## Computed electron affinity and surface energy for a set of films with (11-20) faces that contain antimony

Listed below are 11 films with (11-20) faces that contain antimony with their electron affinity and surface energy, calculated in VASP 6.6.1 at the PBE level.

```
crystal              crystal structure    film  electron affinity (eV)  surface energy (J/m²)
AgSbTeSe(11-20)                   P3m1   4.2 Å                   3.382                    0.1
In4SbAs3(11-20)                   P3m1   4.4 Å                   3.527                    0.3
GaInSbP(11-20)                     R3m   4.3 Å                   3.670                    0.2
Al2In3Sb3As2(11-20)                R3m   4.4 Å                   3.727                    0.3
AlSb(11-20)                   wurtzite   8.8 Å                   3.781                    0.5
Al3In2Sb5(11-20)                   R3m   9.0 Å                   3.933                    0.4
Al2GaSbAs2(11-20)                 P3m1   8.4 Å                   4.066                    0.5
B2SbP(11-20)                      P3m1   6.9 Å                   4.281                    0.8
SrSb2O6(11-20)                   P-31m   5.4 Å                   4.316                    1.0
Al2SbAs(11-20)                     R3m  10.6 Å                   4.414                    0.5
Al4GaSb5(11-20)                    R3m   6.6 Å                   4.769                    0.5
```

SrSb2O6(11-20) shows the highest surface energy in the table, 1.0 J/m². The lowest surface energy, 0.1 J/m², belongs to AgSbTeSe(11-20). As a tendency, the crystals with the larger electron affinities also have the higher surface energies. Al4GaSb5(11-20) and B2SbP(11-20) depart from this tendency. The electron affinity of Al4GaSb5(11-20) is larger (4.769 eV against 4.281 eV), but its surface energy is lower (0.5 J/m² against 0.8 J/m²). The mean surface energy is 0.3 J/m² among the 4 crystals that contain indium and 0.6 J/m² among the others.